The table below lists the mean nearest-neighbour distance and surface energy of 14 films with (0001) faces, all calculated with SevenNet-0 in SevenNet.

| crystal | crystal structure | film | mean nearest-neighbour distance (Å) | surface energy (J/m²) |
|---|---|---|---|---|
| Fe2S3(0001) | R-3c | 7.0 Å | 2.26 | 0.3 |
| SnO2(0001) | P3_121 | 8.5 Å | 1.97 | 0.4 |
| Au(0001) | hcp | 17.1 Å | 2.94 | 0.7 |
| Nb3S4(0001) | P6_3/m | 8.4 Å | 2.43 | 0.8 |
| TaGe2(0001) | P6_222 | 6.7 Å | 2.67 | 1.2 |
| Ti3Pb(0001) | P6_3/mmc | 7.1 Å | 2.87 | 1.2 |
| Y2O3(0001) | R-3c | 5.1 Å | 2.12 | 1.2 |
| Fe3Sn(0001) | P6_3/mmc | 4.3 Å | 2.53 | 1.3 |
| Al2O3(0001) | R-3c | 6.5 Å | 1.79 | 1.5 |
| Zr(0001) | P6/mmm | 8.3 Å | 2.89 | 1.5 |
| MnFe2Ni9(0001) | P-3m1 | 12.1 Å | 2.48 | 1.7 |
| HfNi3(0001) | R-3m | 19.0 Å | 2.54 | 1.8 |
| SiO2(0001) | P3_221 | 5.5 Å | 1.58 | 2.2 |
| TiTa2(0001) | P-3m1 | 14.1 Å | 2.72 | 2.6 |

Among these crystals, TiTa2(0001) has the highest surface energy, at 2.6 J/m², while Fe2S3(0001) has the lowest surface energy, at 0.3 J/m². In this table, the mean nearest-neighbour distance and the surface energy show no clear relation to each other. A nearly equal mean nearest-neighbour distance, 2.67 Å for TaGe2(0001) and 2.72 Å for TiTa2(0001), does not mean a similar surface energy: here it is 1.2 J/m² against 2.6 J/m².